**Table of minimum direct gap and transverse speed of sound for crystals of space group R3**

For 8 crystals of space group R3, the minimum direct gap and transverse speed of sound were calculated with PBEsol in VASP and collected in the table below.

| crystal | minimum direct gap (eV) | transverse speed of sound (km/s) |
|---|---|---|
| Sc2AlGaSe6 | 1.241 | 2.495 |
| Mg2SiSnO6 | 3.606 | 4.474 |
| ZnCdSi2O6 | 3.130 | 3.341 |
| Sc3BiO6 | 3.013 | 3.419 |
| LiHgAs3O6 | 2.120 | 1.619 |
| ZrCdAu6Se6 | 0.625 | 0.958 |
| AlGa3S6 | 1.280 | 3.035 |
| Li2TaBiO6 | 1.790 | 3.301 |

The crystals with the higher transverse speed of sound generally also had the larger minimum direct gap. Compared with LiHgAs3O6, AlGa3S6 had a higher transverse speed of sound, 3.035 km/s against 1.619 km/s, but a smaller minimum direct gap, 1.280 eV against 2.120 eV, contrary to the tendency.